For 9 crystals that contain bromine, the band gaps were obtained from HSE06 calculations carried out in VASP, and the results are compiled below. Structural relaxation was performed separately, using r2SCAN, before the properties were computed. The mean atomic mass is not a calculated result but follows directly from the chemical formula.

| crystal | structure | mean atomic mass (u) | band gap (eV) |
|---|---|---|---|
| PbHBrO | Pnma | 76 | 4.1 |
| Cs3CdBr5 | I4/mcm | 101 | 4.3 |
| TiBr2 | fluorite | 69 | 3.2 |
| Cd2Ge2Br3N3 | R3 | 65 | 0.6 |
| CuBr | rock salt | 72 | 2.0 |
| Mg4AsBr4Cl | P-6 | 53 | 2.8 |
| BaPbPBr | Pmm2 | 114 | 0.7 |
| Mg4AsBr5 | P-62m | 57 | 2.7 |
| TiZnBr6 | R-3 | 74 | 2.0 |

With 4.3 eV, the band gap of Cs3CdBr5 is the largest in the set. The smallest band gap, 0.6 eV, is calculated for Cd2Ge2Br3N3. No clear relation between mean atomic mass and band gap is apparent in this set.